### Point defects in crystals that contain tellurium: change in volume per atom and distance to the site's neighbours

The change in volume per atom and distance to the site's neighbours shown here for 12 point defects in crystals that contain tellurium were not measured but calculated, with PBE+D3(BJ) as implemented in VASP.

| crystal | crystal structure | defect | change in volume (%) | mean distance to neighbours (Å) |
|---|---|---|---|---|
| GaIn3TeSe3 | P3m1 | I-doped, cell of 32 atoms | 1.74 | 2.872 |
| Mo2TeSeS2 | P3m1 | Br-doped, cell of 24 atoms | 0.40 | 2.639 |
| BiSb3Te4Se2 | Cm | Pb-doped, cell of 30 atoms | 0.26 | 3.158 |
| PtTe | R-3m | 7.14% Sb | −0.15 | 2.611 |
| BiSb5Te6 | P3m1 | Si-doped, cell of 36 atoms | −1.44 | 2.926 |
| CrSiTe3 | R-3 | Ga-doped, cell of 30 atoms | −1.72 | 2.549 |
| MnBi2Te4 | R-3m | Cu-doped, cell of 28 atoms | −1.84 | 2.821 |
| Te | P3_121 | 5.56% P | −2.01 | 2.570 |
| GaInTeSe | P3m1 | 25% P | −3.69 | 2.507 |
| Sb2Te3 | R-3m | 25% Mg | −4.73 | 2.928 |
| Sb2Te2S | R3m | 25% As | −5.73 | 2.733 |
| BiSb3Te6 | R3m | 16.7% P | −7.92 | 2.722 |

The values in the table gave no indication that the change in volume per atom depended on the distance to the site's neighbours in a systematic way. Of the crystals in the table, I-doped GaIn3TeSe3 had the largest change in volume per atom, at 1.74 %, and BiSb3Te6 with 16.7% P the smallest, at −7.92 %. Averaged over the 5 crystals that contain antimony, the change in volume per atom was −3.91 %, compared with −1.04 % for the remaining crystals.